For 8 films with (110) faces I have put together the minimum direct gap and electron affinity below. None of these numbers are measured. They come from HSE06@PBE calculations run in GPAW. For the crystal structures, a relaxation with another method, PBEsol, was done first.

```
crystal	crystal structure	film	minimum direct gap (eV)	electron affinity (eV)
CdGeP2(110)	I-42d	4.0 Å	1.9	4.1
Si(110)	diamond	5.8 Å, H-capped	2.2	3.1
GaP(110)	zinc blende	15.4 Å	2.4	4.0
LiInSe2(110)	I-42d	4.2 Å	3.3	3.4
RbH(110)	rock salt	4.2 Å	3.6	0.8
AlN(110)	zinc blende	7.7 Å	4.0	2.9
ZrHfO4(110)	I4_1/a	5.4 Å	4.8	1.7
CsCl(110)	CsCl type	11.5 Å	5.7	0.8
```

There is a tendency for a larger electron affinity to go with a smaller minimum direct gap. It is a tendency, not a strict rule. Compare ZrHfO4(110) with RbH(110): the electron affinity is 1.7 eV for ZrHfO4(110) and 0.8 eV for RbH(110), so ZrHfO4(110) has the larger electron affinity. Even so, its minimum direct gap of 4.8 eV is larger than the 3.6 eV of RbH(110).